Take 6 crystals of two elements. Their Fermi velocities, as listed below, were obtained from PBE+D3 calculations in VASP 6.6.1. The structures were relaxed beforehand. That was done with PBEsol. The mean atomic mass is not a calculated result. It follows directly from the formula.

```
crystal            mean atomic mass (u)  mean Fermi velocity (×10⁵ m/s)
ZnAl2 (CdI2 type)                  39.8                            13.2
LaSb (rock salt)                  130.3                             5.1
InCd (P4/nmm)                     113.6                            10.9
ZnCu (R-3m)                        64.5                            11.7
ZnAl2 (Immm)                       39.8                            13.1
GeSn (NiAs type)                   95.7                            10.4
```

In the table, ZnAl2 (CdI2 type) has the highest Fermi velocity. That value is 13.2 ×10⁵ m/s. At the other end sits LaSb, with 5.1 ×10⁵ m/s. Put the mean atomic mass next to the Fermi velocity. Where the mean atomic mass is higher, the Fermi velocity is mostly lower. Compare InCd with GeSn. The mean atomic mass is 113.6 u for InCd and 95.7 u for GeSn. The Fermi velocity is 10.9 ×10⁵ m/s for InCd and 10.4 ×10⁵ m/s for GeSn. So here the trend breaks, since the Fermi velocity of InCd is higher. Group the crystals. The 3 that contain zinc have a mean Fermi velocity of 12.7 ×10⁵ m/s. The remaining ones have a mean of 8.8 ×10⁵ m/s.